**Maximum atomic spin moment and gap between filled and empty levels across point defects in crystals that contain molybdenum**

This table holds maximum atomic spin moment and gap between filled and empty levels for 6 point defects in crystals that contain molybdenum. The values come from PBEsol calculations in SIESTA 5.4.2. The structures were relaxed beforehand with PBE.

```
crystal       crystal structure                                      defect  max. spin moment of an atom (μB)  gap between filled and empty levels (eV)
CaMoO4                   I4_1/a                                     6.25% N                              0.62                                      0.34
CsInWMoO8                  P3m1           Cs interstitial, cell of 37 atoms                              0.30                                      0.18
ZrHf2MoO8                  Amm2   O vacancy (site 4 of 6), cell of 23 atoms                              2.49                                      0.02
Ba2Sr2RuMoO8               Amm2  Ba vacancy (site 1 of 2), cell of 27 atoms                              0.82                                      0.00
MoSeS                         –                             14.3% Cl, sheet                              0.23                                      0.00
Li2ZrMoO6                    R3         Mo-on-Zr antisite, cell of 40 atoms                              0.58                                      0.00
```

Across these entries, gap between filled and empty levels and maximum atomic spin moment vary without a clear connection.